# Point defects in crystals that contain silicon: gap between filled and empty levels and maximum shift of a host atom

The following table contains calculated values of the gap between filled and empty levels and maximum shift of a host atom for 6 point defects in crystals that contain silicon. The calculations were carried out in CP2K 2026.2 with PBEsol.

| crystal | crystal structure | defect | gap between filled and empty levels (eV) | max. shift of a host atom (Å) |
|---|---|---|---|---|
| BaSi2 | P4_332 | Si interstitial, cell of 25 atoms | 0.000 | 1.3 |
| SiGe2Sn | Cm | Ge-on-Si antisite (site 3 of 3), cell of 36 atoms | 0.046 | 0.1 |
| SiO2 | P3_221 | Li interstitial, cell of 28 atoms | 0.000 | 0.2 |
| SiGe | zinc blende | Si-on-Ge antisite, cell of 54 atoms | 0.549 | 0.0 |
| Si3Ge | Imm2 | Si vacancy (next to 1 Ge and 3 Si), +1% biaxial strain in the (010) plane, cell of 31 atoms | 0.022 | 0.8 |
| Si3Ge2Sn | Imm2 | Si-on-Sn antisite, cell of 30 atoms | 0.270 | 0.2 |

As a rule, the crystals with the larger maximum shift of a host atom are those with the smaller gap between filled and empty levels. The Si vacancy in Si3Ge and the Li interstitial in SiO2 run against this tendency. Although the Si vacancy in Si3Ge has the larger maximum shift of a host atom (0.8 Å, compared with 0.2 Å for the Li interstitial in SiO2), its gap between filled and empty levels of 0.022 eV is larger than the 0.000 eV of the Li interstitial in SiO2.